Notes on gap between filled and empty levels and defect formation energy of oxygen interstitials in crystals that contain oxygen

I used VASP 6.6.1 with PBEsol to calculate the gap between filled and empty levels and defect formation energy of the 13 oxygen interstitials in crystals that contain oxygen in this table.

\begin{tabular}{lrrrr}
\hline
crystal & crystal structure & defect & gap between filled and empty levels (eV) & defect formation energy (eV) \\
\hline
ZnCdO2 & Pmn2\_1 & O interstitial, cell of 33 atoms & 0.11 & 1.343 \\
NaCoO2 & R-3m & O interstitial, cell of 29 atoms & 0.83 & 1.759 \\
InGaZnO4 & Imma & O interstitial, cell of 29 atoms & 1.22 & 1.661 \\
Cr2O3 & R-3c & O interstitial, cell of 41 atoms & 1.26 & 6.297 \\
GaInO3 & R3c & O interstitial, cell of 41 atoms & 1.52 & 2.013 \\
SrAu2O4 & I4\_1/a & O interstitial, cell of 29 atoms & 1.61 & 1.417 \\
NbPO5 & P4/nmm & O interstitial, cell of 29 atoms & 2.01 & 1.559 \\
SnSiO4 & Cmmm & O interstitial, cell of 25 atoms & 2.23 & 1.702 \\
ScGaO3 & P6\_3/mmc & O interstitial, cell of 31 atoms & 2.38 & 0.281 \\
La2SO2 & P-3m1 & O interstitial, cell of 31 atoms & 2.51 & -0.661 \\
AlGaO3 & Cm & O interstitial, cell of 31 atoms & 3.20 & 1.903 \\
LaAlO3 & Imma & O interstitial, cell of 41 atoms & 4.01 & 2.389 \\
ZrHf3O8 & I-42m & O interstitial, cell of 25 atoms & 4.12 & 1.950 \\
\hline
\end{tabular}

I see no clear relation between defect formation energy and gap between filled and empty levels in this table. The O interstitial in ZrHf3O8 has the largest gap between filled and empty levels in the table, 4.12 eV, and the O interstitial in ZnCdO2 has the smallest gap between filled and empty levels, 0.11 eV.

Neutral defects only. The pure elements are the reservoir for the atoms exchanged.